Unnamed-code calculations with r2SCAN+SOC give the electron affinity, ionisation energy and minimum direct gap of the 8 films that contain arsenic listed here. The underlying crystal structures were obtained by relaxation with r2SCAN.

\begin{tabular}{lrrrrr}
\hline
crystal & crystal structure & film & electron affinity (eV) & ionisation energy (eV) & minimum direct gap (eV) \\
\hline
CuPbAsO4(010) & P-1 & 11.4 Å & 3.6 & 5.7 & 2.11 \\
BaHfAs2(11-20) & R-3m & 4.0 Å & 2.7 & 4.0 & 1.31 \\
SrCuAs(11-20) & P6\_3/mmc & 4.2 Å & 2.5 & 3.5 & 1.11 \\
Sr2Au2AsP(11-20) & P-6m2 & 4.4 Å & 2.8 & 3.7 & 0.97 \\
CuSiAsS(11-20) & R3m & 7.5 Å & 4.7 & 5.3 & 0.90 \\
CuGeAsSe(11-20) & R3m & 7.9 Å & 4.8 & 5.1 & 0.61 \\
Y4ScAs5(100) & I4/m & 9.0 Å & 3.9 & 4.1 & 0.55 \\
CuAsS(100) & Pnma & 16.9 Å & 4.2 & 4.4 & 0.33 \\
\hline
\end{tabular}

The ionisation energy is highest for CuPbAsO4(010), at 5.7 eV, and lowest for SrCuAs(11-20), at 3.5 eV. Where the electron affinity is larger, the ionisation energy is usually higher too. Compared with CuPbAsO4(010), CuGeAsSe(11-20) has a larger electron affinity, 4.8 eV against 3.6 eV, but a lower ionisation energy, 5.1 eV against 5.7 eV.